# Crystals of space group I4/mmm, calculated formation energy and density of states near the Fermi level

The table lists formation energy and density of states near the Fermi level for 10 crystals of space group I4/mmm, calculated with PBE in CP2K 2026.2. Unlike the other columns, mean atomic mass is taken from the formula rather than calculated.

| crystal | formation energy (eV/atom) | DOS within 0.2 eV of the Fermi level (states/eV per atom) | mean atomic mass (u) |
|---|---|---|---|
| PtBi2 | -0.07 | 0.463 | 204.3 |
| Pd2Pt | -0.01 | 2.096 | 136.0 |
| CsHf2P2 | -0.75 | 0.473 | 110.4 |
| BaYAs | -0.66 | 0.983 | 100.4 |
| Y4Sb2O | -1.47 | 0.538 | 87.9 |
| LuRu2Si2 | -0.84 | 0.514 | 86.7 |
| CsZr2P2 | -0.82 | 0.503 | 75.5 |
| HfH2 | -0.50 | 0.160 | 60.2 |
| Ti3Nb | 0.08 | 1.667 | 59.1 |
| Sc2GaC2 | -0.43 | 0.407 | 36.7 |

Of all entries, Pd2Pt has the highest density of states near the Fermi level (2.096 states/eV per atom) and HfH2 the lowest (0.160 states/eV per atom). No clear link between density of states near the Fermi level and mean atomic mass appears here.